Calculations with PBEsol in VASP were carried out for 8 films with (11-20) faces. The table lists the resulting surface energy and density of states near the Fermi level.

| crystal | crystal structure | film | surface energy (J/m²) | DOS within 0.2 eV of the Fermi level (states/eV per atom) |
|---|---|---|---|---|
| ZrNbC2(11-20) | R-3m | 6.4 Å | 3.40 | 0.4 |
| NbP(11-20) | WC type | 6.6 Å | 2.60 | 0.6 |
| TiS(11-20) | WC type | 11.3 Å | 2.00 | 0.8 |
| AlNi(11-20) | R-3m | 5.4 Å | 1.89 | 0.6 |
| AlNiCu2(11-20) | R-3m | 5.2 Å | 1.68 | 0.8 |
| CoCuSn2(11-20) | P-3m1 | 8.0 Å | 1.34 | 0.8 |
| YSc(11-20) | WC type | 5.2 Å | 1.18 | 2.2 |
| La2CCl(11-20) | R-3m | 3.8 Å | 0.80 | 1.0 |

The upper end of the density of states near the Fermi level range was 2.2 states/eV per atom, for YSc(11-20). The lower end was 0.4 states/eV per atom, for ZrNbC2(11-20). A higher surface energy mostly went together with a lower density of states near the Fermi level. The trend did not hold for TiS(11-20) compared with AlNi(11-20). Although TiS(11-20) had the higher surface energy (2.00 J/m² versus 1.89 J/m²), its density of states near the Fermi level (0.8 states/eV per atom) was higher than that of AlNi(11-20) (0.6 states/eV per atom).